Calculated volume per atom, minimum optical phonon frequency and maximum zone-centre phonon frequency without LO shift of crystals of three elements

We calculated the volume per atom, minimum optical phonon frequency and maximum zone-centre phonon frequency without LO shift for 10 crystals of three elements and collected the results in the table below. The method was SevenNet-0+D3(BJ), and the program was SevenNet.

```
crystal          structure  volume per atom (Å³)  min. optical phonon at Γ (cm⁻¹)  max. phonon at Γ, no LO shift (cm⁻¹)
Sb2Te2Se              R-3m                 29.83                            43.33                                   176
CdHg2Se3              P3m1                 29.32                            17.30                                   179
Mg2PBr                 R3m                 25.72                            42.40                                   424
MgZnCl4               C2/m                 21.93                            89.92                                   277
BaPbF4              P4/nmm                 17.67                           -37.51                                   397
Si3SnO8                 P3                 17.48                           -55.70                                  1189
WMoS4                P-6m2                 17.17                            28.25                                   418
NaTaO3    cubic perovskite                 12.46                            21.86                                   576
Ga2InN3               Immm                 10.79                          -228.90                                   531
Al2InN3               Immm                  9.80                          -234.82                                   694
```

The highest minimum optical phonon frequency in the table belonged to MgZnCl4, with 89.92 cm⁻¹, and the lowest to Al2InN3, with -234.82 cm⁻¹. As a rule, a higher minimum optical phonon frequency went along with a larger volume per atom in this table. The rule was a tendency, and it had exceptions. The trend breaks for MgZnCl4 and CdHg2Se3. Although the minimum optical phonon frequency of MgZnCl4 is higher (89.92 cm⁻¹, compared with 17.30 cm⁻¹ for CdHg2Se3), the volume per atom of MgZnCl4 is smaller (21.93 Å³, compared with 29.32 Å³). Some frequencies in the table came out negative. By convention, these represented imaginary frequencies, which meant the structure could not remain stable as it was.